Calculations with PBEsol in the unnamed plane-wave code provided the distance to the site's neighbours and density of states near the Fermi level for the 13 point defects in crystals that contain molybdenum in the following table.

| crystal | crystal structure | defect | mean distance to neighbours (Å) | DOS within 0.4 eV of the Fermi level (states/eV per atom) |
|---|---|---|---|---|
| MoN | P6_3/mmc | Sr-doped, cell of 32 atoms | 2.35 | 0.39 |
| MoP | WC type | Pt-doped, cell of 36 atoms | 2.48 | 0.39 |
| W3Mo2 | Fmmm | 4.76% Nb | 2.74 | 0.54 |
| Ru7Mo | Cmm2 | Ta-doped, cell of 32 atoms | 2.70 | 0.82 |
| TaWMoS6 | – | P-doped, sheet, cell of 45 atoms | 2.44 | 0.35 |
| IrMo3 | P4_2/mmc | W-doped, −1.2% biaxial strain in the (001) plane, cell of 32 atoms | 2.86 | 1.04 |
| Mo | bcc | 6.25% Sr | 2.80 | 0.64 |
| WMo2 | C2/m | 4.17% Pb | 2.81 | 0.55 |
| W3Mo2N5 | Cm | Ta-doped, cell of 30 atoms | 2.17 | 0.50 |
| NbMoN2 | P-6m2 | Mn-doped, cell of 36 atoms | 2.21 | 0.38 |
| PtMo3 | Pm-3n | Pd-doped, cell of 32 atoms | 2.77 | 0.98 |
| Ti2MoSi2 | P4/mbm | W-doped, cell of 30 atoms | 2.55 | 0.50 |
| TiMo2SiC4 | P3m1 | 8.33% Ta | 2.05 | 0.48 |

- Where the distance to the site's neighbours is larger, the density of states near the Fermi level is in most cases higher too.
- One case against the tendency: P-doped TaWMoS6, with a larger distance to the site's neighbours than TiMo2SiC4 with 8.33% Ta (2.44 Å against 2.05 Å), has a density of states near the Fermi level of 0.35 states/eV per atom, which is lower than the 0.48 states/eV per atom of TiMo2SiC4 with 8.33% Ta.
- With almost equal distance to the site's neighbours, 2.80 Å for Mo with 6.25% Sr and 2.77 Å for Pd-doped PtMo3, the two differ clearly in density of states near the Fermi level: 0.64 states/eV per atom against 0.98 states/eV per atom.